Computed values for films that contain oxygen: band gap, mean nearest-neighbour distance, surface energy and work function

For 8 films that contain oxygen we have calculated the band gap, mean nearest-neighbour distance, surface energy and work function with PW91, using SIESTA, and the results are collected in the following table.

| crystal | crystal structure | film | band gap (eV) | mean nearest-neighbour distance (Å) | surface energy (J/m²) | work function (eV) |
|---|---|---|---|---|---|---|
| Li2NiAuO4(100) | I-4m2 | 8.6 Å | 0.00 | 1.99 | 0.3 | 4.98 |
| LaCuSbO(100) | P4/nmm | 6.1 Å | 0.00 | 2.44 | 0.8 | 2.48 |
| RuWO4(010) | Cmmm | 3.4 Å | 0.00 | 1.95 | 0.8 | 5.70 |
| MnO2(100) | rutile | 6.7 Å | 0.00 | 1.86 | 1.1 | 6.75 |
| CuRhO2(10-10) | R-3m | 3.6 Å | 0.00 | 1.85 | 1.2 | 5.52 |
| CuO(101) | P4_2/mmc | 5.1 Å | 0.00 | 1.87 | 0.7 | 5.75 |
| OsO2(001) | rutile | 6.4 Å | 0.00 | 1.89 | 2.1 | 3.95 |
| ZnCdO2(110) | P4/mmm | 6.8 Å | 0.00 | 2.19 | 0.6 | 4.55 |

The largest mean nearest-neighbour distance in the table belongs to LaCuSbO(100) (2.44 Å), the smallest to CuRhO2(10-10) (1.85 Å). Crystals with a larger work function tend to have a smaller mean nearest-neighbour distance, though the rule is not without exceptions. Compare Li2NiAuO4(100) with OsO2(001). The work function is 4.98 eV for Li2NiAuO4(100) and 3.95 eV for OsO2(001), so that of Li2NiAuO4(100) is larger. Even so, the mean nearest-neighbour distance of Li2NiAuO4(100), 1.99 Å, is larger than that of OsO2(001), 1.89 Å.